SevenNet-l3i5 calculations in SevenNet 0.13.0 gave the bulk modulus and Young's modulus listed here for 13 crystals that contain oxygen. The mean atomic mass column is derived from the formula, not computed.

| crystal | bulk modulus (GPa) | Young's modulus (GPa) | mean atomic mass (u) |
|---|---|---|---|
| Hf2ZnO5 (Cmcm) | 150.3 | 143.8 | 62.8 |
| PbSbAsO6 (P-31c) | 99.2 | 117.7 | 55.5 |
| ZnCd2CuO4 (P3m1) | 109.2 | 55.3 | 52.2 |
| ZnCdSnO4 (Imma) | 132.4 | 97.1 | 51.5 |
| Sr4NbSbO8 (C2/m) | 80.5 | 103.8 | 49.5 |
| Hf2TiVO8 (P-1) | 215.4 | 237.4 | 48.6 |
| Zr3HfO8 (Immm) | 199.1 | 228.4 | 48.3 |
| K4IrRuO6 (C2) | 93.7 | 93.3 | 45.5 |
| TiRu3O8 (P2/m) | 234.1 | 199.7 | 39.9 |
| AlInO3 (C2/m) | 139.0 | 160.4 | 38.0 |
| TiGe2S2O4 (P1) | 25.1 | 41.0 | 35.7 |
| ScAlCu2O4 (C2/m) | 147.8 | 143.9 | 32.9 |
| Ti3NbO8 (Immm) | 207.4 | 235.4 | 30.4 |

Hf2TiVO8 has the highest Young's modulus in the table, 237.4 GPa, and TiGe2S2O4 the lowest Young's modulus, 41.0 GPa. A higher bulk modulus tends to go with a higher Young's modulus. One exception is ZnCd2CuO4 compared with Sr4NbSbO8: a higher bulk modulus (109.2 GPa against 80.5 GPa), but a lower Young's modulus (55.3 GPa against 103.8 GPa). A further exception: with 150.3 GPa against 139.0 GPa, Hf2ZnO5 has a higher bulk modulus than AlInO3, yet a lower Young's modulus (143.8 GPa against 160.4 GPa). The Young's modulus averages 203.2 GPa among the 3 crystals that contain hafnium and 124.8 GPa among the rest.